Survey of band gap, surface energy and mean nearest-neighbour distance across films with (11-20) faces

The table lists 6 films with (11-20) faces with their band gap, surface energy and mean nearest-neighbour distance. All values were calculated with optB88-vdW in SIESTA 5.4.2.

| crystal | crystal structure | film | band gap (eV) | surface energy (J/m²) | mean nearest-neighbour distance (Å) |
|---|---|---|---|---|---|
| NiCu(11-20) | R-3m | 3.7 Å | 0.000 | 2.56 | 2.41 |
| MgPb3(11-20) | P-6m2 | 3.5 Å | 0.000 | 0.55 | 3.20 |
| BaHfN2(11-20) | R3m | 9.1 Å | 0.388 | 0.95 | 2.14 |
| CsSbF6(11-20) | R-3 | 7.6 Å | 4.436 | 0.24 | 2.09 |
| NaBiS2(11-20) | R-3m | 4.1 Å | 2.185 | 0.49 | 2.63 |
| Si3C(11-20) | P3m1 | 10.1 Å | 0.000 | 0.74 | 2.02 |

An inverse trend is visible. Crystals with a higher surface energy mostly show a smaller band gap. BaHfN2(11-20) is an exception. Its surface energy is higher than that of MgPb3(11-20) (0.95 J/m² against 0.55 J/m²). Yet its band gap, 0.388 eV, is larger than that of MgPb3(11-20), 0.000 eV.